**Results for chlorine-doped crystals: distance to the site's neighbours, maximum gap near the Fermi level and substitution energy**

For 15 chlorine-doped crystals I computed the distance to the site's neighbours, maximum gap near the Fermi level and substitution energy with PBEsol in VASP 6.6.1. The table gives the results.

```
crystal    crystal structure                             defect  mean distance to neighbours (Å)  max. gap near the Fermi level (eV)  substitution energy (eV)
Mg2ZnO3                 Immm         Cl-doped, cell of 30 atoms                             2.40                                 2.5                       5.4
ScAlIn2O6              P-6m2         Cl-doped, cell of 30 atoms                             2.24                                 1.8                       4.4
Mg3TeSeS                Imm2         Cl-doped, cell of 30 atoms                             2.68                                 1.7                       1.2
NaInS2                  R-3m         Cl-doped, cell of 28 atoms                             2.87                                 1.8                       0.0
MgZnO2                  C2/m         Cl-doped, cell of 32 atoms                             2.40                                 1.9                       4.8
Zn2SeS                  P3m1         Cl-doped, cell of 32 atoms                             2.55                                 1.4                       1.2
BiSbTe3                    –  Cl-doped, sheet, cell of 20 atoms                             2.94                                 0.5                      −0.4
In2CdSe4               P-42m         Cl-doped, cell of 28 atoms                             2.70                                 0.8                       0.3
YScO3                    R32         Cl-doped, cell of 30 atoms                             2.63                                 4.1                       4.2
TiO2                P4_2/mnm         Cl-doped, cell of 24 atoms                             2.37                                 1.9                       3.1
Al3GaO6                   R3         Cl-doped, cell of 40 atoms                             2.27                                 3.8                       7.3
Al2TeSe                    –  Cl-doped, sheet, cell of 36 atoms                             2.59                                 1.2                       0.9
Cd3HgTe4               P-43m         Cl-doped, cell of 32 atoms                             2.95                                 0.2                       0.1
Mg4TeSe3               P-43m         Cl-doped, cell of 32 atoms                             2.65                                 1.8                       0.9
MgZnSeS                 P3m1         Cl-doped, cell of 36 atoms                             2.60                                 1.8                       1.2
```

As a tendency, the crystals whose substitution energy is higher have a smaller distance to the site's neighbours. An exception to this tendency: Cl-doped YScO3 has a substitution energy of 4.2 eV, above the 1.2 eV of Cl-doped Zn2SeS, but its distance to the site's neighbours (2.63 Å) is larger than that of Cl-doped Zn2SeS (2.55 Å). The 6 crystals that contain oxygen have a mean distance to the site's neighbours of 2.38 Å, the others one of 2.73 Å. All defects are neutral. Their energies are for atoms exchanged with the pure elements.